The table lists the minimum direct gaps of 11 crystals of two elements, which we calculate with r2SCAN in VASP. We first relax all structures with r2SCAN+rVV10 and then run the calculations on them. We take the mean atomic mass directly from the formula, not from the calculations.

```
crystal  structure  minimum direct gap (eV)  mean atomic mass (u)
PbI2          P3m1                    2.630                153.67
ZrS2        P6_3mc                    1.850                 51.78
SnSe          Cmcm                    0.591                 98.84
PbSe          Cmcm                    1.202                143.09
SnSe          Pnma                    1.151                 98.84
PbS      rock salt                    0.644                119.63
PtO2     CdI2 type                    2.244                 75.69
SnSe        P4/nmm                    0.402                 98.84
PbCl2         P3m1                    3.462                 92.70
BP             R3m                    1.060                 20.89
WS2       P6_3/mmc                    1.888                 82.65
```

Among the crystals, PbCl2 reaches the largest minimum direct gap with 3.462 eV, while SnSe (P4/nmm) shows the smallest minimum direct gap with 0.402 eV. We find no clear connection between the minimum direct gap and the mean atomic mass here. The mean minimum direct gap is 0.715 eV among the 3 crystals that contain tin and 1.873 eV among the others.